**The work function and density of states near the Fermi level of films with (101) faces**

For 7 films with (101) faces, the work function and density of states near the Fermi level were calculated with r2SCAN+rVV10, using VASP, and are collected in the table below. The structures used here come from an earlier relaxation with PBEsol.

```
crystal,crystal structure,film,work function (eV),DOS within 0.2 eV of the Fermi level (states/eV per atom)
SrNi2Ge2(101),I4/mmm,7.7 Å,4.4,0.58
Fe2B(101),I4/mcm,4.8 Å,4.4,0.44
NiRu(101),P4/mmm,10.5 Å,5.2,1.31
LaRu2P2(101),I4/mmm,7.5 Å,4.7,0.72
CoSn2(101),I4/mcm,6.1 Å,4.4,0.65
TlNi2Se2(101),I4/mmm,11.0 Å,5.0,0.81
TlNi2SeS(101),–,"7 Å, Se at the surface",4.5,0.92
```

A mean work function of 4.8 eV is found for the 4 crystals that contain nickel, against 4.5 eV for the remaining ones. There is a general trend in the table. When the work function is larger, the density of states near the Fermi level is in most cases higher as well. Not every pair follows the tendency. LaRu2P2(101) has the larger work function (4.7 eV, compared with 4.5 eV for TlNi2SeS(101)), yet its density of states near the Fermi level is lower (0.72 states/eV per atom, compared with 0.92 states/eV per atom).